**The density of states near the Fermi level and substitution energy of antimony-doped crystals**

Listed below are 9 antimony-doped crystals together with their density of states near the Fermi level and substitution energy, as calculated in CP2K 2026.2 at the PBE level.

| crystal | crystal structure | defect | DOS within 0.4 eV of the Fermi level (states/eV per atom) | substitution energy (eV) |
|---|---|---|---|---|
| TaNbN2 | Cm | Sb-doped, cell of 24 atoms | 0.096 | 5.5 |
| Si2GeC | Cm | Sb-doped, cell of 32 atoms | 0.157 | 1.8 |
| Si3Ge5Sn3C | P3m1 | Sb-doped, cell of 36 atoms | 0.167 | 0.8 |
| WMoTe4 | – | Sb-doped, sheet, cell of 36 atoms | 0.353 | 2.4 |
| SrAlSi | P-6m2 | Sb-doped, cell of 24 atoms | 0.392 | 0.2 |
| BaSrPd4As4 | C2/m | Sb-doped, cell of 30 atoms | 0.452 | 0.1 |
| MoN | P6_3mc | Sb-doped, cell of 32 atoms | 0.464 | 5.8 |
| TiTaSi2 | Immm | Sb-doped, cell of 32 atoms | 0.496 | 1.1 |
| Ti9WGe6 | Amm2 | Sb-doped, cell of 32 atoms | 0.820 | 1.0 |

Of the crystals listed, Sb-doped MoN has the highest substitution energy (5.8 eV) and Sb-doped BaSrPd4As4 the lowest (0.1 eV). Knowing the substitution energy of a crystal here tells us little about its density of states near the Fermi level. The mean substitution energy is 1.0 eV among the 4 crystals that contain silicon and 3.0 eV among those that do not.